For this exercise I calculated the surface energy, mean nearest-neighbour distance and density of states near the Fermi level of 17 films that contain silicon with LDA, running GPAW, and collected the results in the table below.

| crystal | crystal structure | film | surface energy (J/m²) | mean nearest-neighbour distance (Å) | DOS within 0.2 eV of the Fermi level (states/eV per atom) |
|---|---|---|---|---|---|
| TiWSi4(110) | F222 | 6.0 Å | 2.761 | 2.431 | 0.6 |
| HfSi(001) | Pnma | 10.3 Å | 2.707 | 2.526 | 0.6 |
| MoSi2(001) | I4/mmm | 7.8 Å | 2.624 | 2.508 | 0.5 |
| WMoSi4(110) | P4/mmm | 4.5 Å | 2.492 | 2.503 | 0.7 |
| W3Si4Ge2(010) | C2/m | 6.8 Å | 2.387 | 2.522 | 0.7 |
| TiVSi4(010) | Amm2 | 3.4 Å | 2.377 | 2.422 | 1.2 |
| NbNiSi(110) | half-Heusler | 3.9 Å | 2.368 | 2.326 | 1.3 |
| TiTaSi2(100) | Cmmm | 10.5 Å | 2.275 | 2.542 | 0.6 |
| TaSiGe(010) | Fdd2 | 8.7 Å | 2.221 | 2.571 | 0.8 |
| TiSiGe(010) | Fdd2 | 8.5 Å | 2.068 | 2.528 | 0.8 |
| NbSi2(001) | I4/mmm | 16.3 Å | 1.961 | 2.575 | 0.3 |
| TiSi2(001) | Cmcm | 7.1 Å | 1.961 | 2.437 | 0.5 |
| NbSiC2(10-10) | P6_3mc | 5.5 Å | 1.901 | 1.870 | 0.5 |
| SiC(001) | rock salt | 16.2 Å | 1.696 | 1.998 | 0.2 |
| TiTaSi2Ge2(110) | F222 | 4.2 Å | 1.634 | 2.505 | 0.4 |
| NaAlSi(100) | P4/nmm | 6.1 Å | 0.809 | 2.675 | 0.3 |
| BaSi2(11-20) | P6/mmm | 8.1 Å | 0.587 | 2.704 | 0.3 |

I find no clear connection between surface energy and mean nearest-neighbour distance among these crystals. No crystal in the table has a mean nearest-neighbour distance above that of BaSi2(11-20) (2.704 Å) or below that of NbSiC2(10-10) (1.870 Å).